## Minimum direct gap and electron affinity for a set of films with (11-20) faces that contain sulfur

In the table below, 10 films with (11-20) faces that contain sulfur are listed together with their minimum direct gap and electron affinity, which were calculated with PBE using the unnamed code.

```
crystal,crystal structure,film,minimum direct gap (eV),electron affinity (eV)
RbLuSO(11-20),R3m,5.5 Å,1.98,2.2
NaBiS2(11-20),R-3m,12.2 Å,1.74,3.2
Zn3CdS4(11-20),P3m1,3.9 Å,2.68,3.5
Mg2Zn8Se5S5(11-20),–,"8 Å, Se at the surface",2.44,3.6
Zn6Cd2SeS7(11-20),–,"8 Å, Se at the surface",2.23,3.9
MgS2(11-20),R-3m,10.0 Å,1.22,4.0
Zn6Cd2S7O(11-20),–,"8 Å, O at the surface",1.94,4.0
CdS(11-20),wurtzite,12.6 Å,1.62,4.5
Hg3TeS2(11-20),P3m1,8.8 Å,0.74,4.6
ZnHg4S5(11-20),R3m,6.2 Å,1.08,4.6
```

As a rule, the crystals with the larger electron affinity are those with the smaller minimum direct gap. This does not hold for Zn6Cd2SeS7(11-20) and NaBiS2(11-20). The electron affinity of Zn6Cd2SeS7(11-20) is larger (3.9 eV against 3.2 eV), but its minimum direct gap is larger (2.23 eV against 1.74 eV). In this set, the minimum direct gap is largest for Zn3CdS4(11-20) and smallest for Hg3TeS2(11-20), with values of 2.68 eV and 0.74 eV.